## Band gap and ionisation energy of sheets that contain sulfur

Calculated band gap and ionisation energy are tabulated for 11 sheets that contain sulfur. Calculations were done with r2SCAN in GPAW 26.7.0. Relaxation of the structures was done earlier, with r2SCAN+D3(BJ), a different method.

```
crystal,form,band gap (eV),ionisation energy (eV)
SnS2,2 layers,1.9,7.1
Hf2SnS6,2 layers,1.4,6.9
HfS2,3 layers,1.6,6.7
PtSnS4,single layer,1.4,6.4
MoS2,single layer,1.7,6.1
MnS2,single layer,0.8,6.1
GeSnS4,single layer,1.7,6.1
W3MoS8,single layer,1.9,6.0
GaS,4 layers,2.1,6.0
NbSeSBr2,2 layers,1.3,5.7
Hf2TeSeS2,2 layers,0.3,5.2
```

The largest band gap is found for GaS (2.1 eV), the smallest for Hf2TeSeS2 (0.3 eV). No consistent trend links the ionisation energy to the band gap across these crystals. The 3 crystals that contain hafnium have a mean band gap of 1.1 eV, the others a mean of 1.6 eV.